Calculation record: band gap, lattice parameter a and density of crystals of space group P6_3mc that contain tellurium

Calculations with PBEsol in GPAW 26.7.0 gave the band gap, lattice parameter a and density of 9 crystals of space group P6_3mc that contain tellurium, which the table reports.

```
crystal   band gap (eV)  a (Å)  density (g/cm³)
Mg3TeSe2           1.68  4.331             3.50
MgTe               2.38  4.555             3.78
CuTeCN             1.38  4.262             3.97
MgZnTe2            1.29  4.399             4.69
Zn3TeSe2           0.54  4.079             5.52
Cd3Te2Se           0.27  4.480             5.83
CuTe               0.00  4.006             6.57
HgTe               0.00  4.606             7.88
Hg3TeSe2           0.00  4.433             7.95
```

Within this table, knowing the lattice parameter a of a crystal does not indicate its density. In the table, the lattice parameter a of HgTe (4.606 Å) is the largest, and that of CuTe (4.006 Å) the smallest.